## Computed distance to the site's neighbours, density of states near the Fermi level and change in volume per atom for point defects in crystals that contain lithium

Using PBE as implemented in SIESTA, we computed the distance to the site's neighbours, density of states near the Fermi level and change in volume per atom of 9 point defects in crystals that contain lithium. The table below summarizes these values.

```
crystal     crystal structure                      defect  mean distance to neighbours (Å)  DOS within 0.4 eV of the Fermi level (states/eV per atom)  change in volume (%)
LiCu2P2                I4/mmm                       10% S                           2.4185                                                       0.20                   1.2
LiScTaS4                 P2/m                    12.5% Cl                           2.9550                                                       0.25                   9.2
LiAg                     R-3m  Cu-doped, cell of 32 atoms                           2.7899                                                       0.33                  -0.6
Li                       R-3m  Au-doped, cell of 48 atoms                           2.8660                                                       0.45                  -2.5
Li4FeCuCl8               C2/m  Zn-doped, cell of 28 atoms                           2.4880                                                       0.26                   0.6
Sr4LiMg                  I422  In-doped, cell of 24 atoms                           3.5752                                                       1.01                  -0.5
LiMg2                   P-3m1  Ag-doped, cell of 24 atoms                           3.1071                                                       0.44                  -2.7
Li3Au                   Fm-3m  Ag-doped, cell of 32 atoms                           2.7478                                                       0.33                   0.7
Li4Ga2PdPt                R3m  Si-doped, cell of 32 atoms                           2.5573                                                       0.32                  -1.0
```

- The values of the density of states near the Fermi level span from 0.20 states/eV per atom, found for LiCu2P2 with 10% S, to 1.01 states/eV per atom, found for In-doped Sr4LiMg.
- The distance to the site's neighbours and the density of states near the Fermi level largely move together, so a larger distance to the site's neighbours mostly comes with a higher density of states near the Fermi level.
- The trend does not hold for LiScTaS4 with 12.5% Cl and Ag-doped Li3Au. Although the distance to the site's neighbours of LiScTaS4 with 12.5% Cl, 2.9550 Å, is larger than that of Ag-doped Li3Au, 2.7478 Å, its density of states near the Fermi level is lower, at 0.25 states/eV per atom against 0.33 states/eV per atom.